For 6 crystals of space group P4/mmm that contain oxygen, the density and lattice parameter a were calculated with PBE+D3(BJ) using Quantum ESPRESSO, and the results are given in the following table. The mean atomic mass given in the table was not a result of the calculations but followed from the chemical formula.

| crystal | density (g/cm³) | mean atomic mass (u) | a (Å) |
|---|---|---|---|
| CaCuO2 | 4.842 | 33.9 | 3.849 |
| AlCuO2 | 4.856 | 30.6 | 3.612 |
| MgCuO2 | 4.949 | 30.0 | 3.759 |
| LiLaO2 | 5.789 | 44.5 | 3.972 |
| GaAgO2 | 6.748 | 52.4 | 3.799 |
| AlAuO2 | 8.423 | 64.0 | 3.616 |

No crystal in the table exceeded AlAuO2 in density (8.423 g/cm³), and none fell below CaCuO2 (4.842 g/cm³). A higher mean atomic mass was usually found in the crystals whose density was higher.

One exception was MgCuO2, whose density of 4.949 g/cm³ was higher than the 4.842 g/cm³ of CaCuO2, while its mean atomic mass, 30.0 u, was lower than that of CaCuO2, 33.9 u. I used the relation that density equals the mean atomic mass over the volume per atom. In units of u and Å³ this ratio was converted to g/cm³ with a factor of 1.6605.